For 15 crystals of space group P3m1, the Young's modulus and mean nearest-neighbour distance were computed at the PET-MAD-S 1.6 level with UPET. The values are given in the table. These results did not indicate whether all listed crystals are accessible in practice, and some of them have been described only on paper.

```
crystal,Young's modulus (GPa),mean nearest-neighbour distance (Å)
Si5Ge6C,130.3,2.2915
Nb2WMo3,203.5,2.7571
Si4SnC3,229.8,1.9499
Si4Ge7Sn,103.3,2.4335
Si4SnPbC4,86.9,2.0024
ZnCdHg4Te4S2,33.5,2.6754
BaCaY2Mg8,49.6,3.2489
CdPdPtSb,71.3,2.7342
Mg6TeSeS4,50.9,2.4861
Ga2InBi3,55.3,2.7758
Cd2HgTe3,24.3,2.8383
Ga2BSb2As,105.5,2.3548
InHgPt,39.5,2.7840
Al2InBi3,57.5,2.7811
Si6SnC9,122.0,1.8185
```

The data showed a general tendency for the Young's modulus to be lower where the mean nearest-neighbour distance was larger. The comparison of Nb2WMo3 with Si4SnPbC4 ran counter to this: a mean nearest-neighbour distance of 2.7571 Å against 2.0024 Å came with a Young's modulus of 203.5 GPa against 86.9 GPa, so the Young's modulus of Nb2WMo3 was higher. Al2InBi3 and ZnCdHg4Te4S2 formed a further exception: the mean nearest-neighbour distance of Al2InBi3 was larger (2.7811 Å against 2.6754 Å), whereas its Young's modulus was higher (57.5 GPa against 33.5 GPa). The Young's modulus of Nb2WMo3 (203.5 GPa) and that of InHgPt (39.5 GPa) differed clearly, although their mean nearest-neighbour distance was nearly the same, at 2.7571 Å and 2.7840 Å. Of the crystals listed, BaCaY2Mg8 had the largest mean nearest-neighbour distance (3.2489 Å) and Si6SnC9 the smallest (1.8185 Å).